## Computed net spin moment per atom and density of crystals that contain gold

Using VASP with rSCAN, the net spin moment per atom and density were calculated for 7 crystals that contain gold, and the table below presents them side by side.

```
crystal   structure  net moment per atom (μB)  density (g/cm³)
CrAuO2         R-3m                       0.8            9.703
NdAu2Si2     I4/mmm                       0.6           10.355
NdAu2Sn2     I4/mmm                       0.7           10.514
NdAu2Ge2     I4/mmm                       0.7           10.973
CoAu2Sn     Heusler                       0.5           13.485
CrFeAuPt       Pmm2                       0.0           13.919
MnAu2        I4/mmm                       1.4           14.842
```

The net spin moment per atom ranges from 0.0 μB for CrFeAuPt up to 1.4 μB for MnAu2, so these two crystals mark the smallest and the largest net spin moment per atom in the table. No clear trend emerges when the net spin moment per atom is set against the density for the crystals listed here.